For each of the 10 films with (001) faces below, the work function and density of states near the Fermi level were calculated with PBE, using PySCF 2.15.1. Before these calculations, the structures had been relaxed using PBEsol.

```
crystal	crystal structure	film	work function (eV)	DOS within 0.2 eV of the Fermi level (states/eV per atom)
WP(001)	Pnma	12.5 Å	4.94	0.493
Ag(001)	fcc	6.2 Å	4.32	0.340
La(001)	fcc	10.2 Å	2.74	1.805
Ti(001)	fcc	14.2 Å	3.78	1.889
YSb(001)	rock salt	15.3 Å	4.31	0.122
NbPSe(001)	Immm	18.6 Å	5.08	0.500
Ta(001)	bcc	21.3 Å	3.83	1.106
LaTe(001)	rock salt	9.6 Å	2.82	0.478
Al4Cu(001)	I4/m	5.9 Å	4.44	0.555
MoGe2(001)	I4/mmm	4.1 Å	4.57	1.314
```

The work function ranges from 2.74 eV for La(001) to 5.08 eV for NbPSe(001). The work function and the density of states near the Fermi level do not appear to be related in any consistent way here. A similar work function does not guarantee a similar density of states near the Fermi level: Ti(001) and Ta(001) have a work function of 3.78 eV and 3.83 eV, but a density of states near the Fermi level of 1.889 states/eV per atom and 1.106 states/eV per atom.